The table lists the surface energy and mean nearest-neighbour distance of 12 films that contain iridium. All values were calculated with PET-MAD-S 1.6 in UPET 0.3.1.

```
crystal           crystal structure    film  surface energy (J/m²)  mean nearest-neighbour distance (Å)
Rb4AuIrC4(11-20)              P-3m1   5.5 Å                   0.21                               2.0906
IrSbS(100)                   Pmn2_1   5.8 Å                   1.56                               2.3685
Al9Ir2(001)                  P2_1/c   8.7 Å                   1.79                               2.4865
PtIrGe2(010)                 Pmc2_1  18.8 Å                   1.81                               2.4462
PdIrSi2(100)                 Pmn2_1   7.0 Å                   1.86                               2.3408
PtIrSi2(010)                 P2_1/m   8.9 Å                   1.93                               2.3620
Al2RhIr(110)                 P4/mmm   6.3 Å                   2.20                               2.5519
FeIr3(111)               Cu3Au type   6.5 Å                   2.65                               2.5785
TaIrSi(010)                    Pnma   3.8 Å                   2.69                               2.5291
IrMo(100)                      Pmma   8.9 Å                   2.81                               2.6118
PtIr4(110)                     I4/m   4.3 Å                   3.01                               2.5269
IrRe3(100)                   I4/mmm   7.7 Å                   3.76                               2.6171
```

As a rule, a higher surface energy goes with a larger mean nearest-neighbour distance in this table. The tendency does not hold for PtIrSi2(010) and Al9Ir2(001). The surface energy of PtIrSi2(010) is 1.93 J/m², that of Al9Ir2(001) is 1.79 J/m². The mean nearest-neighbour distance of PtIrSi2(010) is 2.3620 Å, that of Al9Ir2(001) is 2.4865 Å, so it is smaller for PtIrSi2(010).